Calculations with r2SCAN in VASP gave the change in volume per atom, substitution energy and density of states near the Fermi level of 9 point defects in crystals that contain zirconium. The table below shows the results.

```
crystal    crystal structure                      defect  change in volume (%)  substitution energy (eV)  DOS within 0.4 eV of the Fermi level (states/eV per atom)
ZrNiP2                P4/nmm   S-doped, cell of 32 atoms                 0.304                       0.1                                                       0.47
ScZr2InN4                R3m  Cd-doped, cell of 32 atoms                 0.418                      -0.1                                                       0.18
Zr3O                    R-3c   S-doped, cell of 32 atoms                 2.591                       3.2                                                       0.56
ZrTi2C3                P-3m1   B-doped, cell of 24 atoms                 0.914                       1.4                                                       0.17
ZrHfTiN3                P3m1  Nb-doped, cell of 24 atoms                 0.796                       1.4                                                       0.33
Zr3NbC4                 R-3m  Hf-doped, cell of 32 atoms                 0.641                      -1.0                                                       0.20
ZrHfN2                  R-3m  Pb-doped, cell of 28 atoms                 3.326                       6.7                                                       0.27
Zr2TaNbN4               Pmm2  Pb-doped, cell of 32 atoms                 3.078                       6.5                                                       0.33
ZrBeB                  P-6m2  Sc-doped, cell of 24 atoms                 0.164                       0.9                                                       0.40
```

Most crystals with a higher substitution energy also show a larger change in volume per atom. Sc-doped ZrBeB and Hf-doped Zr3NbC4 are an exception. Sc-doped ZrBeB has the higher substitution energy (0.9 eV against -1.0 eV). Yet its change in volume per atom is smaller, at 0.164 % against 0.641 %.

Each defect is neutral. Its energy is given for atoms exchanged with the pure elements.